### Crystals that contain tantalum: density, formation energy and mean nearest-neighbour distance

The following table presents calculated values of the density, formation energy and mean nearest-neighbour distance for 8 crystals that contain tantalum. The calculations were performed in VASP with r2SCAN-L.

| crystal | structure | density (g/cm³) | formation energy (eV/atom) | mean nearest-neighbour distance (Å) |
|---|---|---|---|---|
| TaPt4 | I4/m | 20.0 | −0.54 | 2.7911 |
| Ta3Pt | Pm-3n | 17.6 | −0.38 | 2.6688 |
| TaAg2Pt2 | Cm | 15.8 | −0.22 | 2.7563 |
| Ta3Pd | Pm-3n | 15.5 | −0.12 | 2.6692 |
| Ta2WMo3 | P4/mmm | 13.9 | −0.15 | 2.7688 |
| Ta2SiGe | Cmmm | 11.8 | −0.07 | 2.5858 |
| TaGe | rock salt | 11.7 | 0.13 | 2.6240 |
| TaAl5 | R32 | 5.5 | −0.20 | 2.7292 |

Crystals with a higher formation energy tend to have a lower density, although the relation is not strict. Ta3Pd departs from this tendency: its formation energy is higher than that of TaAl5 (−0.12 eV/atom against −0.20 eV/atom), yet its density is higher (15.5 g/cm³ against 5.5 g/cm³). Among the 3 crystals that contain platinum, the formation energy averages −0.38 eV/atom, whereas the remaining crystals average −0.08 eV/atom.